We calculated the elastic constant C12 and Debye temperature of 14 crystals that contain oxygen with SevenNet-l3i5, using SevenNet 0.13.0. The results are shown in the table below. Unlike the other columns, the mean atomic mass needs no calculation of this kind. We can work it out from the formula alone.

```
crystal            C12 (GPa)  mean atomic mass (u)  elastic Debye temperature (K)
ScGaO3 (P6_3cm)        131.1                    33                          596.0
LiAlSn2O6 (R3)         107.7                    37                          554.9
YAlGa2O6 (R3)          150.6                    35                          530.7
AlGaIn2O6 (P-6m2)      137.0                    42                          522.9
Al4GaBi3O12 (R3)       125.0                    50                          478.0
Ba2ScSnO6 (Fm-3m)       81.7                    53                          450.9
Lu3AlO6 (R-3)          104.8                    65                          423.9
Ga3InCd2O8 (R-3m)      107.5                    48                          403.2
LaFeSO2 (P4/mmm)       153.5                    52                          379.1
MgPtO2 (R-3m)           73.7                    63                          340.7
CaZn3O4 (P3m1)          87.2                    38                          319.4
SnPbBi2O6 (R-3)         66.8                    84                          242.9
LaLuSO2 (P3m1)          64.0                    76                          215.1
La3YO (Pm-3m)           40.5                   104                          174.6
```

There is a tendency in the table: where the mean atomic mass is higher, the elastic constant C12 is usually lower. It is a tendency, not a strict law, so some crystals may not follow it. One exception is given by LaFeSO2 and LiAlSn2O6, with values of mean atomic mass of 52 u and 37 u and values of elastic constant C12 of 153.5 GPa and 107.7 GPa. Here the crystal with the higher mean atomic mass, LaFeSO2, has the higher elastic constant C12. Let us look at one more case that does not follow the pattern. For Al4GaBi3O12 the mean atomic mass is 50 u and for CaZn3O4 it is 38 u, so Al4GaBi3O12 has the higher mean atomic mass. Even so, its elastic constant C12 of 125.0 GPa is higher than the value of 87.2 GPa for CaZn3O4. We can split the table into two groups. The 5 crystals that contain gallium have an average elastic constant C12 of 130.2 GPa, and the other crystals average 86.7 GPa. The crystal with the highest elastic constant C12 is LaFeSO2 (153.5 GPa), and the one with the lowest elastic constant C12 is La3YO (40.5 GPa).